Calculations with r2SCAN in GPAW 26.7.0 give the band gap and effective electron mass of 7 crystals that contain germanium, collected in the table below. The mean atomic mass is not a result of the calculations. It follows directly from the chemical formula.

\begin{tabular}{lrrrr}
\hline
crystal & structure & band gap (eV) & electron mass (mₑ) & mean atomic mass (u) \\
\hline
ZnAg2GeSe2S2 & Fmm2 & 0.4 & 0.108 & 72.0 \\
HfGeSO2 & P4/mmm & 0.8 & 0.179 & 63.0 \\
SiGe5N8 & Pm & 3.1 & 0.296 & 35.9 \\
MgGeAsP & I2\_12\_12\_1 & 1.6 & 0.402 & 50.7 \\
ZrTiGe2O6 & I4mm & 1.9 & 0.433 & 38.0 \\
LuTaSiGeO8 & I-4m2 & 3.9 & 1.825 & 48.7 \\
TiGeO4 & P312 & 4.5 & 1.911 & 30.7 \\
\hline
\end{tabular}

TiGeO4 tops the list for band gap with 4.5 eV, while ZnAg2GeSe2S2 comes last with 0.4 eV. By and large, the larger the effective electron mass, the larger the band gap. The tendency has exceptions, among them MgGeAsP and SiGe5N8. Although the effective electron mass of MgGeAsP is larger, at 0.402 mₑ against 0.296 mₑ, its band gap is smaller: 1.6 eV against 3.1 eV.